The table lists the formation energy, density and volume per atom of 10 crystals of space group P4mm, calculated with r2SCAN in GPAW.

```
crystal      formation energy (eV/atom)  density (g/cm³)  volume per atom (Å³)
Ca2LaPC                           −0.62              3.4                 25.63
Sr2ZrTiO6                         −3.49              5.2                 13.21
BaTiO3                            −3.37              5.9                 13.10
Y2ScInN4                          −1.47              6.1                 13.40
Ta2Mo2Si7Ge                       −0.37              8.0                 14.18
TiAlRhRu                          −0.99              8.3                 14.01
Al7NiPt2Ru4                       −0.84              9.2                 13.42
Al2CuIr                           −0.45              9.4                 13.74
TiTaCuRu                          −0.28             11.0                 14.84
ZrTaZnPt                          −0.36             12.7                 17.39
```

ZrTaZnPt shows the highest density in the table (12.7 g/cm³). The lowest density belongs to Ca2LaPC (3.4 g/cm³). Crystals with a higher formation energy tend to have a higher density as well, though not without exception. The tendency does not hold for Ca2LaPC and Y2ScInN4. Although Ca2LaPC has a higher formation energy (−0.62 eV/atom against −1.47 eV/atom), its density is lower (3.4 g/cm³ against 6.1 g/cm³). Averaged over the 3 crystals that contain tantalum, the density is 10.6 g/cm³. For the rest of the table the mean is 6.8 g/cm³.